**Sheets that contain platinum, with calculated energy above the bulk and band gap**

The table listed the energy above the bulk and band gap of 17 sheets that contain platinum, calculated with r2SCAN+D3(BJ) in GPAW.

| crystal | form | energy above the bulk (J/m²) | band gap (eV) |
|---|---|---|---|
| TaPtTe5 | 2 layers | 0.413 | 0.00 |
| PtTe | 2 layers | 0.748 | 0.00 |
| ZrPtSe2S2 | 4 layers | 0.421 | 0.41 |
| TiPt2Se4S2 | 2 layers | 0.436 | 0.51 |
| PtSeS | 4 layers | 0.492 | 0.52 |
| HfPtSe2S2 | single layer | 0.376 | 0.81 |
| HfPt3Se5S3 | single layer | 0.383 | 0.82 |
| Pt4SeS7 | 2 layers | 0.446 | 1.07 |
| HfPtS4 | 2 layers | 0.301 | 1.15 |
| Zr2PtSnS8 | single layer | 0.333 | 1.22 |
| Tl2Pt4Bi3I3 | single layer | 0.435 | 1.44 |
| HfPt2S6 | 2 layers | 0.331 | 1.53 |
| PtSn2Se5S | 2 layers | 0.310 | 1.54 |
| PtSe2 | single layer | 0.429 | 1.54 |
| Pt2Sn2SeS7 | 2 layers | 0.324 | 1.55 |
| Pt2Se3S | single layer | 0.425 | 1.63 |
| PtO2 | 2 layers | 0.515 | 1.86 |

The band gap of a crystal here gave no useful indication of its energy above the bulk.